## Elastic constant C12, formation energy and lattice parameter a of crystals with the cubic perovskite structure from calculation

We calculated the elastic constant C12, formation energy and lattice parameter a of 10 crystals with the cubic perovskite structure with PBEsol in CP2K, and the table collects the results.

```json
[
  {"crystal": "SrSnO3", "C12 (GPa)": 67.5, "formation energy (eV/atom)": -2.1532, "a (Å)": 4.1147},
  {"crystal": "SrTiO3", "C12 (GPa)": 102.6, "formation energy (eV/atom)": -3.2789, "a (Å)": 3.9080},
  {"crystal": "BaGeO3", "C12 (GPa)": 93.0, "formation energy (eV/atom)": -2.1582, "a (Å)": 3.9462},
  {"crystal": "PbZrO3", "C12 (GPa)": 92.5, "formation energy (eV/atom)": -2.4923, "a (Å)": 4.1703},
  {"crystal": "SrSiO3", "C12 (GPa)": 149.6, "formation energy (eV/atom)": -2.8583, "a (Å)": 3.6780},
  {"crystal": "HfPbO3", "C12 (GPa)": 97.6, "formation energy (eV/atom)": -2.6555, "a (Å)": 4.1146},
  {"crystal": "BaMoO3", "C12 (GPa)": 123.5, "formation energy (eV/atom)": -2.5038, "a (Å)": 4.0446},
  {"crystal": "BaSiO3", "C12 (GPa)": 145.2, "formation energy (eV/atom)": -2.6077, "a (Å)": 3.8172},
  {"crystal": "CaGeO3", "C12 (GPa)": 99.9, "formation energy (eV/atom)": -2.2178, "a (Å)": 3.7804},
  {"crystal": "PbTiO3", "C12 (GPa)": 126.8, "formation energy (eV/atom)": -2.3934, "a (Å)": 3.9411}
]
```

Of all entries, SrSiO3 has the highest elastic constant C12 (149.6 GPa) and SrSnO3 has the lowest (67.5 GPa). The elastic constant C12 and the lattice parameter a tend to move in opposite directions: a higher elastic constant C12 usually means a smaller lattice parameter a. The tendency does not hold for PbTiO3 and CaGeO3. Although PbTiO3 has the higher elastic constant C12, 126.8 GPa compared with 99.9 GPa, its lattice parameter a of 3.9411 Å is larger than the 3.7804 Å of CaGeO3.